Density and volume per atom of crystals of space group P4/mmm

The density and volume per atom shown here for 7 crystals of space group P4/mmm were obtained by calculation, with PBE+D4 as the method and VASP 6.6.1 as the program. The column for mean atomic mass is determined by the formula alone, not by the calculations.

| crystal | mean atomic mass (u) | density (g/cm³) | volume per atom (Å³) |
|---|---|---|---|
| Ta2S | 131 | 11.3 | 19.36 |
| C | 12 | 1.5 | 13.72 |
| BAs | 43 | 5.7 | 12.59 |
| Ta4O | 148 | 15.9 | 15.47 |
| ZrB | 51 | 5.0 | 16.79 |
| FePt | 125 | 15.3 | 13.62 |
| Sr2SO | 56 | 4.1 | 22.84 |

The density spans from 1.5 g/cm³ for C up to 15.9 g/cm³ for Ta4O. On the whole, crystals with a higher density also have a higher mean atomic mass, though the pattern is not without exceptions. One exception is BAs compared with Sr2SO. Although the density of BAs is higher, at 5.7 g/cm³ against 4.1 g/cm³, its mean atomic mass of 43 u is lower than the 56 u of Sr2SO. That Sr2SO is less dense than BAs despite its heavier atoms follows from the room they take up. The volume per atom is 22.84 Å³ for Sr2SO and 12.59 Å³ for BAs, and since density is mean atomic mass divided by volume per atom, this accounts for the difference.